For 12 crystals of space group Pmm2 that contain oxygen, the lattice parameter a, density and minimum direct gap were calculated with SCAN, using VASP 6.6.1, and the results are collected in the following table.

```
crystal	a (Å)	density (g/cm³)	minimum direct gap (eV)
TiPbBi2O6	3.66	7.6	1.771
Mg2ScTaO6	3.72	4.6	3.106
Ca2ScTaO6	3.97	5.1	3.514
MgZn3O4	3.23	5.0	1.653
ZrPbBi2O6	3.72	7.8	1.292
Sr2ScTaO6	4.03	6.2	2.228
KNaNb2O6	3.97	4.4	2.493
KHf2BiO6	4.06	8.4	3.790
BaHf2PbO6	4.13	9.4	4.174
Ba2ScTaO6	4.09	7.1	2.028
KLaZr2O6	4.11	5.4	4.023
ZrTiPb2O6	4.02	7.9	2.761
```

Crystals with a larger minimum direct gap are generally found to have a larger lattice parameter a as well, although the trend is not followed in every case. An exception to this is found in Ca2ScTaO6 and Ba2ScTaO6. The minimum direct gap of Ca2ScTaO6 is larger (3.514 eV against 2.028 eV), yet its lattice parameter a is smaller, at 3.97 Å compared with 4.09 Å. The same is observed for Mg2ScTaO6 relative to Sr2ScTaO6: with 3.106 eV against 2.228 eV, the minimum direct gap of Mg2ScTaO6 is larger, and yet its lattice parameter a is smaller, at 3.72 Å compared with 4.03 Å. Along Mg2ScTaO6 3.72 Å, Ca2ScTaO6 3.97 Å, Sr2ScTaO6 4.03 Å, Ba2ScTaO6 4.09 Å, where one element moves down its group while the rest is kept fixed, the lattice parameter a increases steadily. The largest lattice parameter a in the table is found for BaHf2PbO6, at 4.13 Å, and the smallest lattice parameter a for MgZn3O4, at 3.23 Å.